Calculated values of change in volume per atom and distance to the site's neighbours for point defects in crystals that contain antimony

Calculations with MACE-MPA-0, performed in MACE 0.3.16, yield the change in volume per atom and distance to the site's neighbours of the 14 point defects in crystals that contain antimony listed below.

```
crystal     crystal structure                                                              defect  change in volume (%)  mean distance to neighbours (Å)
Al5Sb2As2P                 Cm                                           S-doped, cell of 30 atoms                -2.672                            2.493
Ni9Sn2Sb               P4/mmm                                          Au-doped, cell of 48 atoms                 1.398                            2.712
InCdSbTe                  R3m                                          Si-doped, cell of 28 atoms                -1.960                            2.592
Ga3SbAs2                 P3m1                                          Bi-doped, cell of 36 atoms                 0.660                            2.702
Ta3SbO10                   Pm                                          Ti-doped, cell of 28 atoms                -1.194                            1.915
Ga4SbAsP2                P3m1                                                            6.25% Hg                 1.278                            2.591
Pt4SbP7                    R3                                                            14.3% Sn                 5.395                            2.598
Ga2SbAs                   R3m                                                              25% Si                -0.113                            2.568
Ga4CdSb4Se                R3m                                          As-doped, cell of 40 atoms                -0.281                            2.553
Ga4B2SbP5                P3m1                                          Zn-doped, cell of 48 atoms                 0.002                            2.296
B3Sb2P                   P3m1  Te-doped, +1% biaxial strain in the (0001) plane, cell of 24 atoms                -0.260                            2.278
InSb              zinc blende                                          Ga-doped, cell of 32 atoms                -1.239                            2.711
Al2GaInSb4               P222                                                              25% Cd                -0.412                            3.051
Ni3Sn2Sb2                C2/m                       10% Si, −1% biaxial strain in the (001) plane                -1.120                            2.480
```

The largest distance to the site's neighbours in the table belongs to Al2GaInSb4 with 25% Cd, with 3.051 Å, and the smallest to Ti-doped Ta3SbO10, with 1.915 Å. The distance to the site's neighbours gives no reliable indication of the change in volume per atom in this set.